**Change in volume per atom, maximum atomic spin moment and distance to the site's neighbours for a set of point defects in crystals that contain indium**

The table below lists the change in volume per atom, maximum atomic spin moment and distance to the site's neighbours of 7 point defects in crystals that contain indium, calculated with PBEsol in the unnamed code.

| crystal | crystal structure | defect | change in volume (%) | max. spin moment of an atom (μB) | mean distance to neighbours (Å) |
|---|---|---|---|---|---|
| InSb | zinc blende | 12.5% Gd | 3.12 | 7.002 | 2.95 |
| In2S3 | R-3c | Sb-doped, cell of 40 atoms | 2.22 | 0.282 | 2.84 |
| TaInO4 | P2/c | 3.12% P | 2.34 | 0.388 | 2.43 |
| ZnAlInO4 | Imma | Cd-doped, cell of 28 atoms | 0.14 | 0.133 | 2.19 |
| GaInO3 | R3c | 12.5% Zn | 0.69 | 0.094 | 2.10 |
| InBiO3 | R3c | Ti-doped, cell of 40 atoms | −2.67 | 0.545 | 2.09 |
| BaInBO3F2 | P-62c | Zn-doped, cell of 48 atoms | 2.16 | 0.174 | 1.81 |

- The change in volume per atom and the distance to the site's neighbours tend to move together in this table, although not every pair of crystals follows the pattern.
- Not every pair fits. Take Zn-doped BaInBO3F2 (change in volume per atom 2.16 %, distance to the site's neighbours 1.81 Å) and Cd-doped ZnAlInO4 (change in volume per atom 0.14 %, distance to the site's neighbours 2.19 Å): Zn-doped BaInBO3F2 has the larger change in volume per atom, yet its distance to the site's neighbours is smaller.
- Of all crystals in the table, InSb with 12.5% Gd has the largest change in volume per atom (3.12 %), and Ti-doped InBiO3 has the smallest change in volume per atom (−2.67 %).